# Surface energy, density of states near the Fermi level, mean nearest-neighbour distance and work function for a set of films with (11-20) faces

The entries in the table are the surface energy, density of states near the Fermi level, mean nearest-neighbour distance and work function of 7 films with (11-20) faces, computed with PBEsol in CP2K 2026.2.

| crystal | crystal structure | film | surface energy (J/m²) | DOS within 0.2 eV of the Fermi level (states/eV per atom) | mean nearest-neighbour distance (Å) | work function (eV) |
|---|---|---|---|---|---|---|
| NbVCO(11-20) | R3m | 4.6 Å | 2.715 | 0.60 | 2.009 | 3.8 |
| NbN(11-20) | WC type | 8.9 Å | 3.213 | 0.54 | 2.154 | 4.2 |
| CoNiSi4(11-20) | R-3m | 3.8 Å | 1.760 | 0.51 | 2.294 | 4.7 |
| NiAs(11-20) | NiAs type | 11.0 Å | 1.192 | 0.63 | 2.373 | 4.8 |
| NiCuSb2(11-20) | P-3m1 | 6.1 Å | 0.991 | 0.60 | 2.562 | 4.8 |
| PdTe(11-20) | NiAs type | 12.5 Å | 0.656 | 0.47 | 2.743 | 4.7 |
| SiSn(11-20) | NiAs type | 7.6 Å | 0.700 | 0.53 | 2.783 | 4.6 |

Crystals with a larger mean nearest-neighbour distance tend to have a lower surface energy, although the trend is not without exceptions. NbN(11-20) and NbVCO(11-20) go against this trend. NbN(11-20) has the larger mean nearest-neighbour distance of the two (2.154 Å against 2.009 Å), yet its surface energy, 3.213 J/m², is higher than that of NbVCO(11-20), 2.715 J/m². The mean nearest-neighbour distance ranges from 2.009 Å for NbVCO(11-20) to 2.783 Å for SiSn(11-20).